Using the unnamed code with PBE0, minimum direct gaps were computed for 9 crystals of three elements, and these values make up the table below. Structural relaxation was not part of these runs: it had been done before with r2SCAN. Only the mean atomic mass was obtained without calculation, simply from the formula.

| crystal | mean atomic mass (u) | minimum direct gap (eV) |
|---|---|---|
| Sn9Pb3O16 (C222) | 69 | 1.790 |
| In5Sb2P3 (R3m) | 91 | 0.384 |
| Zr3GeO8 (Pmmm) | 40 | 3.259 |
| ZrHf3O8 (P-42m) | 63 | 6.973 |
| HfTi3O8 (P-42m) | 38 | 4.932 |
| HgPbS2 (I4/mcm) | 118 | 1.059 |
| CdSnO3 (R-3) | 56 | 3.580 |
| GaInAs2 (P3m1) | 84 | 1.061 |
| Zr3TiO8 (Pmmm) | 37 | 4.109 |

As a rule, though not without exceptions, a higher mean atomic mass goes with a smaller minimum direct gap in this table. Against the tendency, ZrHf3O8 combines a higher mean atomic mass than Zr3GeO8 (63 u against 40 u) with a minimum direct gap that is larger (6.973 eV against 3.259 eV). Averaged over the 6 crystals that contain oxygen, the minimum direct gap comes to 4.107 eV, compared with 0.835 eV for the rest. The minimum direct gap ranges from 0.384 eV for In5Sb2P3 up to 6.973 eV for ZrHf3O8.